## Table of density, bulk modulus, Young's modulus and mean nearest-neighbour distance for crystals that contain lutetium

The table below lists the density, bulk modulus, Young's modulus and mean nearest-neighbour distance of 15 crystals that contain lutetium, calculated with PET-OMAD-S in UPET 0.3.1.

```
crystal                density (g/cm³)  bulk modulus (GPa)  Young's modulus (GPa)  mean nearest-neighbour distance (Å)
LuN (rock salt)                 12.372                 154                  325.8                                 2.33
LuScInN3 (Imm2)                  8.570                 195                  296.3                                 2.27
LuNbSi2 (Pmc2_1)                 7.991                 138                  210.8                                 2.55
Lu3YNi4Sb4 (P-43m)               9.218                 105                  140.3                                 2.69
LuYV2O8 (I-4m2)                  5.245                 124                  134.2                                 1.80
LuPtSb (half-Heusler)           12.118                 102                  125.8                                 2.80
Lu3InPt3Sn2 (Amm2)              13.252                 114                  116.9                                 2.81
LuPdSb (half-Heusler)           10.001                  90                  106.0                                 2.79
LuBi2IO4 (P4/mmm)                9.119                  63                  100.7                                 2.41
Lu2MgC2 (P-3m1)                  8.997                 118                   87.5                                 2.43
LuScS3 (Pnma)                    5.104                  69                   83.8                                 2.55
LiLu4CuAg2S8 (Cm)                6.308                  67                   64.0                                 2.42
LuScBiSb (R3m)                   8.497                  56                   59.2                                 2.95
Ba3Lu2S6 (I4/mmm)                5.108                  49                   37.4                                 2.67
Rb3Lu2P3 (R-3m)                  3.742                  25                   16.4                                 2.91
```

Among these crystals, LuN has the highest Young's modulus, at 325.8 GPa, and Rb3Lu2P3 the lowest, at 16.4 GPa. Crystals with a higher bulk modulus mostly also have a higher Young's modulus.

Lu2MgC2 goes against this trend. Its bulk modulus is higher than that of LuPtSb, 118 GPa against 102 GPa. Yet its Young's modulus is lower, 87.5 GPa against 125.8 GPa. The tendency is broken again by LuScS3 and LuBi2IO4. With 69 GPa, the bulk modulus of LuScS3 is higher than the 63 GPa of LuBi2IO4, whereas its Young's modulus is lower, at 83.8 GPa compared with 100.7 GPa. Averaged over the 3 crystals that contain sulfur, the Young's modulus is 61.7 GPa, compared with 143.3 GPa for the rest.